### Computed longitudinal speed of sound, shear modulus, elastic constant C33 and transverse speed of sound for crystals of two elements

Listed below are the longitudinal speed of sound, shear modulus, elastic constant C33 and transverse speed of sound of 16 crystals of two elements, as calculated in SevenNet with SevenNet-0.

```
crystal  structure  longitudinal speed of sound (km/s)  shear modulus (GPa)  C33 (GPa)  transverse speed of sound (km/s)
MgB2        P6/mmm                                9.53                   72     202.24                               5.2
MoC        WC type                                7.91                  136     725.88                               4.0
WB3           R-3m                                6.79                  117     365.56                               3.5
SnO2        rutile                                6.40                   77     339.68                               3.4
SiO2        P3_221                                6.09                   43      96.78                               4.2
Y2O3         P-3m1                                5.95                   37     174.28                               2.6
WSi2        I4/mmm                                5.60                   65     440.38                               2.6
CuRh       WC type                                5.12                   56     297.46                               2.3
CoCu       WC type                                4.83                   48     231.25                               2.3
Al5Ag2        R-3m                                4.82                   21     126.36                               2.1
Nb2Mn        P-3m1                                4.77                   27     239.67                               1.8
Nb2Se5      I4/mmm                                4.55                   15      46.77                               2.1
Ta3Mo2        R-3m                                4.41                   34     293.87                               1.6
NiAg        P4/mmm                                4.41                   45     153.19                               2.2
GeO2        P3_221                                4.14                   26      95.04                               2.5
SiGe9          R3m                                3.81                   16      68.96                               1.8
```

In most cases, a higher shear modulus is accompanied by a higher elastic constant C33. Compared with Nb2Mn, NiAg has the higher shear modulus (45 GPa against 27 GPa) and nevertheless the lower elastic constant C33 (153.19 GPa against 239.67 GPa), contrary to the tendency. The elastic constant C33 ranges from 46.77 GPa for Nb2Se5 to 725.88 GPa for MoC.